Using GPAW with PBE, the density and volume per atom were calculated for 7 crystals that contain titanium, and the results are gathered in the table. Note on the columns: the mean atomic mass is derived from the formula, not from the calculations.

```
crystal       structure  density (g/cm³)  volume per atom (Å³)  mean atomic mass (u)
Ti6GaBSb            P-6            5.620                16.069                    54
Ti4Ni3P8          P-4m2            4.985                13.664                    41
BaLa2TiO6           R32            5.076                18.287                    56
BaSrHfTiO6          I-4            6.683                13.599                    55
TiBe12           I4/mmm            2.302                 8.656                    12
NaLi2TiCuSe4      P-42m            3.387                25.282                    52
TiMn4Al8         I4/mmm            4.407                14.015                    37
```

Among these crystals, BaSrHfTiO6 has the highest density at 6.683 g/cm³, while TiBe12 has the lowest at 2.302 g/cm³. Broadly, crystals with a higher mean atomic mass also tend to have a higher density. Not every crystal follows this pattern. Compare BaLa2TiO6 and Ti6GaBSb, whose mean atomic mass values are 56 u and 54 u, respectively. Although the mean atomic mass of BaLa2TiO6 is higher, its density (5.076 g/cm³) is lower than that of Ti6GaBSb (5.620 g/cm³). Although the atoms of BaLa2TiO6 are heavier than those of Ti6GaBSb, BaLa2TiO6 is less dense. Its volume per atom of 18.287 Å³, compared with 16.069 Å³ for Ti6GaBSb, explains this fully, because density is mean atomic mass over volume per atom.